Ionisation energy, energy above the bulk, electron affinity and band gap computed for sheets that contain aluminium

For 7 sheets that contain aluminium we compute the ionisation energy, energy above the bulk, electron affinity and band gap with PBE+D3(BJ), using the unnamed code, and collect the results in the table below.

\begin{tabular}{lrrrrr}
\hline
crystal & form & ionisation energy (eV) & energy above the bulk (J/m²) & electron affinity (eV) & band gap (eV) \\
\hline
AlHO2 & 2 layers & 5.739 & 1.08 & 1.3 & 4.452 \\
AlCl3 & 4 layers & 7.771 & 0.19 & 2.6 & 5.193 \\
AlBr3 & 2 layers & 6.948 & 0.21 & 3.1 & 3.817 \\
MgAl2H8 & single layer & 7.824 & 0.37 & 3.1 & 4.682 \\
AlGaTe2 & 2 layers & 5.165 & 0.31 & 3.8 & 1.332 \\
Al2SeS & 2 layers & 5.809 & 0.27 & 4.2 & 1.650 \\
Li3AlGa2S6 & 2 layers & 6.805 & 0.36 & 4.5 & 2.306 \\
\hline
\end{tabular}

Among these crystals, AlCl3 has the largest band gap, 5.193 eV, and AlGaTe2 the smallest, 1.332 eV. On the whole, the band gap grows with the ionisation energy, although the trend admits exceptions. Li3AlGa2S6 and AlHO2 depart from the trend. With an ionisation energy of 6.805 eV, Li3AlGa2S6 exceeds AlHO2 (5.739 eV), yet the band gap of Li3AlGa2S6, 2.306 eV, is smaller than that of AlHO2, 4.452 eV.